For 11 fluorine interstitials, defect formation energy and maximum shift of a host atom were calculated with rev-vdW-DF2 in VASP 6.6.1 and are given in the table.

| crystal | crystal structure | defect | defect formation energy (eV) | max. shift of a host atom (Å) |
|---|---|---|---|---|
| WMoO6 | Amm2 | F interstitial, cell of 33 atoms | 1.624 | 0.285 |
| C | P6_3/mmc | F interstitial, cell of 37 atoms | 0.553 | 0.224 |
| BN | P-6m2 | F interstitial, cell of 37 atoms | 0.176 | 0.284 |
| Mo2TeSe3 | P3m1 | F interstitial, cell of 25 atoms | -0.364 | 0.398 |
| MoTeSe | P-6m2 | F interstitial, cell of 25 atoms | -0.567 | 0.435 |
| WMoTe3Se | P3m1 | F interstitial, cell of 25 atoms | -0.798 | 0.396 |
| WMoTe4 | P-6m2 | F interstitial, cell of 25 atoms | -1.141 | 0.181 |
| Ge2As2Te5 | P-3m1 | F interstitial, cell of 37 atoms | -1.824 | 0.065 |
| HfTe2 | CdI2 type | F interstitial, −2.4% biaxial strain in the (0001) plane, cell of 28 atoms | -2.204 | 0.286 |
| GeSb2Te2Se2 | R3m | F interstitial, cell of 29 atoms | -2.227 | 0.488 |
| ZrWSb2Cl2 | P-6m2 | F interstitial, cell of 25 atoms | -2.635 | 0.158 |

At the top of the range in maximum shift of a host atom stood the F interstitial in GeSb2Te2Se2 with 0.488 Å, and at the bottom the F interstitial in Ge2As2Te5 with 0.065 Å. In this set, maximum shift of a host atom and defect formation energy appeared unrelated. The maximum shift of a host atom was almost equal for the F interstitial in WMoO6 and the F interstitial in HfTe2, at 0.285 Å and 0.286 Å, while the defect formation energy differed clearly, at 1.624 eV and -2.204 eV. Averaged over the 4 crystals that contain selenium, the maximum shift of a host atom was 0.429 Å. For the rest it was 0.212 Å.